## Table of distance to the site's neighbours and change in volume per atom for point defects in crystals that contain carbon

Below are 8 point defects in crystals that contain carbon with their distance to the site's neighbours and change in volume per atom, each calculated with MACE-MPA-0 using MACE 0.3.16.

| crystal | crystal structure | defect | mean distance to neighbours (Å) | change in volume (%) |
|---|---|---|---|---|
| SiC | R3m | 4.76% N | 1.944 | -0.46 |
| Zr4CN3 | Cmmm | O-doped, cell of 32 atoms | 2.378 | 0.05 |
| VWC2 | Pmm2 | 6.25% B | 2.177 | 0.46 |
| Sc4C3 | I-43d | Pb-doped, cell of 28 atoms | 2.353 | 1.67 |
| Si4GeC3 | Amm2 | Sb-doped, cell of 32 atoms | 2.452 | 2.10 |
| Ta2VC3 | Immm | Pb-doped, cell of 30 atoms | 2.321 | 2.40 |
| Nb2CN | Imm2 | 25% S | 2.398 | 4.63 |
| TiTa2Nb3C6 | Pm | 16.7% Cl | 2.549 | 8.33 |

The distance to the site's neighbours tends to be larger where the change in volume per atom is larger. One exception: Pb-doped Ta2VC3 has a larger change in volume per atom than O-doped Zr4CN3 (2.40 % against 0.05 %), while its distance to the site's neighbours is smaller (2.321 Å against 2.378 Å). The distance to the site's neighbours is largest for TiTa2Nb3C6 with 16.7% Cl (2.549 Å) and smallest for SiC with 4.76% N (1.944 Å).